**Outward shift of the neighbours and gap between filled and empty levels for a set of platinum vacancies**

The following 16 platinum vacancies are listed with their outward shift of the neighbours and gap between filled and empty levels, as calculated with PBEsol in the program VASP.

```
crystal     crystal structure                                                                 defect  mean outward shift of neighbours (Å)  gap between filled and empty levels (eV)
ScPtSb           half-Heusler                                           Pt vacancy, cell of 23 atoms                                  -0.1                                     0.248
PtTe2                    Pa-3                                           Pt vacancy, cell of 23 atoms                                   0.0                                     0.000
PtS                  P4_2/mmc  Pt vacancy, +1.5% biaxial strain in the (001) plane, cell of 31 atoms                                   0.0                                     0.000
PdPtS4                      –                                    Pt vacancy, sheet, cell of 35 atoms                                  -0.4                                     0.572
K2PtCl4                P4/mmm                                           Pt vacancy, cell of 27 atoms                                   0.3                                     0.000
HfPtSi                   Pnma                                           Pt vacancy, cell of 23 atoms                                   0.0                                     0.000
PtSe2                       –                                    Pt vacancy, sheet, cell of 35 atoms                                  -0.1                                     0.452
PtSnTe2S2                  Cm                                           Pt vacancy, cell of 23 atoms                                  -0.1                                     0.000
Pt3Se4S2                 C2/m                             Pt vacancy (site 1 of 2), cell of 26 atoms                                   0.1                                     0.000
Li2PtH4                I4/mmm                                           Pt vacancy, cell of 27 atoms                                  -0.4                                     0.986
Pt2TeSe3                    –            Pt vacancy (next to 3 Se and 3 Te), sheet, cell of 23 atoms                                   0.1                                     0.000
Rb2PtCl6                Fm-3m                                           Pt vacancy, cell of 35 atoms                                  -0.1                                     0.686
NaPt2Se3               P6_3mc                             Pt vacancy (4-fold site), cell of 23 atoms                                   0.1                                     0.141
YPtSb            half-Heusler                                           Pt vacancy, cell of 23 atoms                                  -0.1                                     0.212
PtS2                        –                                    Pt vacancy, sheet, cell of 35 atoms                                  -0.1                                     0.587
Ti2Pt2SiGe                R3m             Pt vacancy (next to 3 Ge, 1 Si and 4 Ti), cell of 23 atoms                                  -0.1                                     0.735
```

A mean gap between filled and empty levels of 0.000 eV is found for the 3 crystals that contain tellurium, against 0.355 eV for all other entries. Crystals with a larger outward shift of the neighbours tend to have a smaller gap between filled and empty levels. The Pt vacancy in NaPt2Se3 and the Pt vacancy in PtSnTe2S2 go against this tendency. The outward shift of the neighbours of the Pt vacancy in NaPt2Se3 is larger (0.1 Å against -0.1 Å), while its gap between filled and empty levels is larger: 0.141 eV against 0.000 eV.